# Crystals that contain lithium and their calculated minimum direct gap and mean nearest-neighbour distance

Below are the minimum direct gap and mean nearest-neighbour distance of 15 crystals that contain lithium. All values were calculated at the PBE level with Quantum ESPRESSO.

```
crystal        structure  minimum direct gap (eV)  mean nearest-neighbour distance (Å)
LiCl         zinc blende                    5.950                                 2.39
Li5Br4Cl          I4/mmm                    5.073                                 2.64
Li2HIO              Pnma                    4.367                                 1.71
LiAlW2O8              P2                    3.172                                 1.87
Cs2LiInCl6         Fm-3m                    2.725                                 2.81
KLiTa2O6             R32                    2.595                                 2.09
KLiO            P6_3/mmc                    2.582                                 2.29
RbLiTa2O6            R32                    2.356                                 2.13
SrLi2Nb2O7          Cmcm                    1.835                                 2.02
LiMgAs      half-Heusler                    1.607                                 2.69
Li3BiO4           Pmn2_1                    1.389                                 1.99
K4Li2AsP            Amm2                    0.991                                 2.90
KLi2AuO2            Imm2                    0.710                                 2.08
LiGaIr4O8          F-43m                    0.325                                 2.03
NaLiSe2         P6_3/mmc                    0.196                                 2.67
```

At the upper end of the minimum direct gap values is LiCl with 5.950 eV. At the lower end is NaLiSe2 with 0.196 eV. I see no clear relation between the mean nearest-neighbour distance and the minimum direct gap in this table. With mean nearest-neighbour distances of 2.64 Å and 2.67 Å, Li5Br4Cl and NaLiSe2 hardly differ in this respect, whereas their minimum direct gaps of 5.073 eV and 0.196 eV do. The 3 crystals that contain chlorine have a mean minimum direct gap of 4.583 eV, against 1.844 eV for the others.